## Calculated lattice parameter a and band gap of crystals of space group I4/mcm that contain aluminium

What follows are 6 crystals of space group I4/mcm that contain aluminium with their lattice parameter a and band gap. Every value comes from our own r2SCAN calculations in GPAW.

```
crystal  a (Å)  band gap (eV)
AlGaTe2   8.27            0.6
AlGaSe2   7.82            0.3
AlGaS2    7.53            0.4
Zr2Al     6.82            0.0
Al2Pt     6.06            0.0
Al2Cu     6.00            0.0
```

If you sort by lattice parameter a, you will see the band gap climb along with it for most of the crystals, though not for every one. Take AlGaSe2 (lattice parameter a 7.82 Å, band gap 0.3 eV) and AlGaS2 (lattice parameter a 7.53 Å, band gap 0.4 eV). The first has the larger lattice parameter a, but its band gap is smaller, which goes against the trend.